**Effective electron mass, volume per atom and density of crystals that contain selenium**

This table holds calculated values of effective electron mass, volume per atom and density for 10 crystals that contain selenium. The calculations used PBE+D3(BJ) and were run in CP2K. The mean atomic mass column is computed from the chemical formula alone.

| crystal | structure | electron mass (mₑ) | volume per atom (Å³) | density (g/cm³) | mean atomic mass (u) |
|---|---|---|---|---|---|
| Mg4ZnSe5 | I4/m | 0.28 | 20.2 | 4.6 | 55.7 |
| GaSe | P-6m2 | 0.10 | 24.6 | 5.0 | 74.3 |
| MgZn5Te3Se3 | P3m1 | 0.11 | 26.3 | 5.1 | 80.9 |
| Cd3HgSe2S2 | Pmm2 | 0.04 | 27.1 | 5.8 | 95.0 |
| Sn4Se3S5 | P3m1 | 0.30 | 23.8 | 5.1 | 72.7 |
| LiAlSe2 | R3m | 0.18 | 22.4 | 3.6 | 48.0 |
| CaCu2SnSe4 | I-42m | 0.08 | 25.6 | 4.9 | 75.2 |
| In4Se3S | P3m1 | 0.08 | 28.9 | 5.2 | 91.0 |
| Zn6Cd2Te2SeS5 | Cmm2 | 0.12 | 23.5 | 4.9 | 69.5 |
| Zn5Te2Se3 | Imm2 | 0.09 | 25.1 | 5.4 | 81.9 |

The effective electron mass spans from 0.04 mₑ for Cd3HgSe2S2 to 0.30 mₑ for Sn4Se3S5. In most pairs of crystals, the one with the larger effective electron mass has the lower mean atomic mass. Sn4Se3S5 and LiAlSe2 go against this tendency. Sn4Se3S5 has the larger effective electron mass (0.30 mₑ against 0.18 mₑ), yet its mean atomic mass, 72.7 u, is higher than that of LiAlSe2, 48.0 u. A calculation of this kind does not establish that a crystal can be made. Several of the crystals listed exist only on paper.